Using VASP 6.6.1 at the PBEsol level, the maximum atomic spin moment, mean nearest-neighbour distance and work function were computed for 8 single layers that contain sulfur, and the table below reports them.

| crystal | max. spin moment of an atom (μB) | mean nearest-neighbour distance (Å) | work function (eV) |
|---|---|---|---|
| TiTaSe2S2 | 0.13 | 2.474 | 5.7 |
| TiVSe2S2 | 0.44 | 2.395 | 5.3 |
| TaVSe2S2 | 0.85 | 2.417 | 5.1 |
| V3SnS8 | 0.89 | 2.378 | 5.6 |
| ZrHfV2Se5S3 | 0.93 | 2.472 | 5.4 |
| VPtSe2S2 | 1.19 | 2.410 | 5.3 |
| CrAlP2S6 | 1.58 | 2.174 | 4.2 |
| Cr3CoS4Br4 | 2.80 | 2.343 | 5.8 |

Looking at the maximum atomic spin moment column, Cr3CoS4Br4 stands at the top with 2.80 μB, whereas TiTaSe2S2, at 0.13 μB, has the smallest maximum atomic spin moment of the table. As a broad tendency, the crystals with a larger maximum atomic spin moment are the ones with a smaller mean nearest-neighbour distance, though not in every case. Not every pair fits the tendency. The maximum atomic spin moment of ZrHfV2Se5S3 (0.93 μB) is larger than that of TiVSe2S2 (0.44 μB), but the mean nearest-neighbour distance of ZrHfV2Se5S3, 2.472 Å, is larger than the 2.395 Å found for TiVSe2S2. If the crystals that contain selenium are taken separately, their 5 values of maximum atomic spin moment average 0.71 μB, whereas the others average 1.76 μB.